### Maximum atomic spin moment and gap between filled and empty levels calculated for point defects in crystals that contain lithium

The following table gives maximum atomic spin moment and gap between filled and empty levels for 8 point defects in crystals that contain lithium. The values were obtained with PBE, as implemented in SIESTA.

\begin{tabular}{lrrrr}
\hline
crystal & crystal structure & defect & max. spin moment of an atom (μB) & gap between filled and empty levels (eV) \\
\hline
Li2PNO6 & R32 & 25\% Pt & 0.890 & 0.00 \\
LiZn3SbO6 & R-3c & Pt-doped, cell of 44 atoms & 0.691 & 0.00 \\
Li2TaNbO6 & R3 & Mo-doped, cell of 40 atoms & 0.670 & 0.00 \\
Li2PdP2O7 & Imma & F-doped, cell of 24 atoms & 0.648 & 0.09 \\
LiC & Immm & B-doped, −1.5\% biaxial strain in the (100) plane, cell of 32 atoms & 0.522 & 0.83 \\
Na2LiRh3O6 & C2/m & F-doped, cell of 36 atoms & 0.491 & 0.24 \\
LiSi2N3 & Cmc2\_1 & Sb-doped, cell of 36 atoms & 0.314 & 0.37 \\
Li2PdO2 & Immm & F-doped, cell of 45 atoms & 0.299 & 0.18 \\
\hline
\end{tabular}

As a tendency, the gap between filled and empty levels is smaller for the crystals with a larger maximum atomic spin moment. The tendency fails for B-doped LiC and F-doped Li2PdO2. Although B-doped LiC has the larger maximum atomic spin moment, 0.522 μB against 0.299 μB, its gap between filled and empty levels of 0.83 eV is larger than the 0.18 eV of F-doped Li2PdO2.